## Mean nearest-neighbour distance, effective hole mass and band gap for a set of crystals of space group C2

I calculated the mean nearest-neighbour distance, effective hole mass and band gap of 6 crystals of space group C2 with AM05 in SIESTA 5.4.2, and the results are in the table below. The mean atomic mass needs no calculation of this kind, since it follows from the formula of each crystal.

```
crystal,mean atomic mass (u),mean nearest-neighbour distance (Å),hole mass (mₑ),band gap (eV)
Si2SnO6,30.10,1.671,2.77,3.2
KNa2Ti2AgO6,32.06,2.053,2.16,2.0
BaLaBiCl8,69.89,2.896,1.64,2.9
Ga3In5S8,64.98,2.547,0.38,0.4
Ga3In5Se8,88.44,2.665,0.30,0.5
Ta3NbN4,86.47,2.203,0.16,0.4
```

The mean nearest-neighbour distance ranges from 1.671 Å for Si2SnO6 to 2.896 Å for BaLaBiCl8. Looking down the columns, the crystals with the higher mean atomic mass usually also have the larger mean nearest-neighbour distance. This does not hold for Ga3In5Se8 and BaLaBiCl8. Although Ga3In5Se8 has a higher mean atomic mass, 88.44 u against 69.89 u, its mean nearest-neighbour distance of 2.665 Å is smaller than the 2.896 Å of BaLaBiCl8.